### Overview of the defect formation energy and maximum shift of a host atom of point defects in crystals that contain calcium

For 8 point defects in crystals that contain calcium, I calculated the defect formation energy and maximum shift of a host atom with SevenNet-0+D3(BJ) as implemented in SevenNet. The results are collected in the following table.

```
crystal    crystal structure                                     defect  defect formation energy (eV)  max. shift of a host atom (Å)
SrCaF4                  R-3m               Ca vacancy, cell of 23 atoms                        13.977                          0.269
CaCdSi2O6               C2/c  O vacancy (site 1 of 3), cell of 39 atoms                         6.252                          0.526
Ca3SiO5                  R3m  O vacancy (site 2 of 9), cell of 26 atoms                         6.220                          0.449
Ca3BN3                P4/mmm  N vacancy (5-fold site), cell of 27 atoms                         3.611                          0.122
CaF2                fluorite               Ca vacancy, cell of 23 atoms                         1.944                          0.190
CaH2                    Pnma           H interstitial, cell of 25 atoms                         1.899                          0.106
CaCl2O4                    –         O vacancy, sheet, cell of 27 atoms                         0.488                          0.671
Ca3SnSe4                Pmmm           F interstitial, cell of 33 atoms                        -3.249                          0.395
```

For these crystals, knowing the maximum shift of a host atom says little about the defect formation energy. In this set, the defect formation energy is highest for the Ca vacancy in SrCaF4 and lowest for the F interstitial in Ca3SnSe4.

The defect energies are for neutral defects, taking the pure elements as the source and sink of exchanged atoms.